A table of minimum direct gap and maximum zone-centre phonon frequency without LO shift for crystals of three elements

What follows is a table of 9 crystals of three elements together with their minimum direct gap and maximum zone-centre phonon frequency without LO shift. The values are not measured but calculated, using revPBE+D3(BJ) as implemented in CP2K 2026.2.

| crystal | minimum direct gap (eV) | max. phonon at Γ, no LO shift (cm⁻¹) |
|---|---|---|
| LaAlO3 (cubic perovskite) | 3.550 | 684.0 |
| Al3As2P (Imm2) | 1.684 | 443.2 |
| BiTeCl (P6_3mc) | 1.180 | 205.2 |
| TlBiI4 (Cmmm) | 1.026 | 124.7 |
| TlSbI4 (Cmmm) | 0.726 | 148.7 |
| TlAsI4 (Cmmm) | 0.570 | 178.5 |
| GaB3P4 (P-43m) | 0.393 | 736.8 |
| Cd2TeSe (R3m) | 0.324 | 182.1 |
| In2AsP (P-4m2) | 0.185 | 304.9 |

Among these crystals the minimum direct gap is largest for LaAlO3, at 3.550 eV, and smallest for In2AsP, at 0.185 eV. As far as this set of crystals is concerned, the maximum zone-centre phonon frequency without LO shift gives no clear indication of the minimum direct gap. Where a single element is replaced by the next one down its group, the minimum direct gap rises each time, as the series TlAsI4 0.570 eV, TlSbI4 0.726 eV, TlBiI4 1.026 eV shows.